### Results for crystals that contain germanium: effective hole mass, effective electron mass and minimum direct gap

Using VASP, the effective hole mass, effective electron mass and minimum direct gap of 7 crystals that contain germanium were calculated with PBE+D3(BJ). The results are tabulated below. All structures had previously been relaxed using PBEsol. The mean atomic mass is not a calculated result. It follows directly from the chemical formula.

```
crystal    structure  hole mass (mₑ)  electron mass (mₑ)  mean atomic mass (u)  minimum direct gap (eV)
SiGe2SnO8       Imm2            1.33                 0.3                 35.00                    1.769
Ge2SiN4          R3m            0.70                 0.4                 32.77                    2.035
SiGe3O8         P2/m            1.29                 0.3                 31.16                    2.153
SiGe3O8          R-3            0.93                 0.2                 31.16                    1.662
Si3GeO8         C2/m            1.28                 0.4                 23.74                    3.909
Si3GeO8           P3            1.92                 0.6                 23.74                    4.768
Si3GeO8           C2            2.48                 0.6                 23.74                    4.624
```

The minimum direct gap is largest for Si3GeO8 (P3) and smallest for SiGe3O8 (R-3), with values of 4.768 eV and 1.662 eV respectively. In general, the effective electron mass is larger where the minimum direct gap is larger. An exception is seen for SiGe3O8 (P2/m) and Ge2SiN4: SiGe3O8 (P2/m) has the larger minimum direct gap of the two (2.153 eV against 2.035 eV), yet its effective electron mass is smaller (0.3 mₑ against 0.4 mₑ).